In the table, 6 films with (110) faces are given with their surface energy, minimum direct gap, electron affinity and ionisation energy, which were obtained from PBEsol calculations in VASP.

| crystal | crystal structure | film | surface energy (J/m²) | minimum direct gap (eV) | electron affinity (eV) | ionisation energy (eV) |
|---|---|---|---|---|---|---|
| YSc4N5(110) | I4/m | 5.1 Å | 2.14 | 1.23 | 2.8 | 3.9 |
| SrSe(110) | rock salt | 6.6 Å | 0.85 | 1.11 | 2.7 | 3.8 |
| AlAs(110) | zinc blende | 8.1 Å | 0.80 | 1.54 | 4.3 | 5.4 |
| GaCuS2(110) | I-42d | 3.8 Å | 0.44 | 2.24 | 3.5 | 5.8 |
| PbS(110) | rock salt | 8.3 Å | 0.36 | 1.32 | 3.4 | 4.6 |
| CuCl(110) | zinc blende | 16.9 Å | -0.16 | 1.38 | 4.0 | 5.4 |

When the crystals are compared by electron affinity, those with the larger values are mostly found to have a larger minimum direct gap too. This does not hold for every pair. AlAs(110) has a larger electron affinity than GaCuS2(110) (4.3 eV against 3.5 eV), but a smaller minimum direct gap (1.54 eV against 2.24 eV). The electron affinity of AlAs(110), 4.3 eV, is the largest value in the table. At the other end, 2.7 eV is obtained for SrSe(110).